Summary: band gap, minimum optical phonon frequency and density of crystals that contain silicon

Using VASP with LAK, I calculated the band gap, minimum optical phonon frequency and density of 12 crystals that contain silicon, and these are the values.

```
crystal                band gap (eV)  min. optical phonon at Γ (cm⁻¹)  density (g/cm³)
NiSi2 (fluorite)               0.000                            321.1            4.793
TaNiSi (half-Heusler)          0.000                            229.4            9.679
CoSi2 (fluorite)               0.000                            329.0            5.009
NbNiSi (half-Heusler)          0.000                            244.9            6.382
HfSiC2 (P-4m2)                 0.259                            232.9            7.220
HfNiSi (half-Heusler)          0.907                            240.1            9.021
HfPtSi (half-Heusler)          1.608                            179.5           11.762
HfSi2GeO8 (Immm)               3.337                             75.4            6.351
SnSiO4 (F-43m)                 3.697                           −109.6            2.607
HfSiO4 (F-43m)                 4.865                             34.7            3.269
ZrSiO4 (F-43m)                 4.929                             38.8            2.164
SiO2 (rutile)                  6.715                            239.3            4.241
```

Most crystals with a higher minimum optical phonon frequency have a smaller band gap. One exception is SiO2: its minimum optical phonon frequency is higher than that of HfSi2GeO8 (239.3 cm⁻¹ against 75.4 cm⁻¹), yet its band gap is larger (6.715 eV against 3.337 eV).

CoSi2 has the highest minimum optical phonon frequency in the table (329.0 cm⁻¹), and SnSiO4 has the lowest minimum optical phonon frequency (−109.6 cm⁻¹). For the 5 crystals that contain oxygen, the minimum optical phonon frequency averages 55.7 cm⁻¹, while the others average 253.8 cm⁻¹.

Negative entries in the phonon table mark imaginary frequencies. They show that the structure is not stable in this form.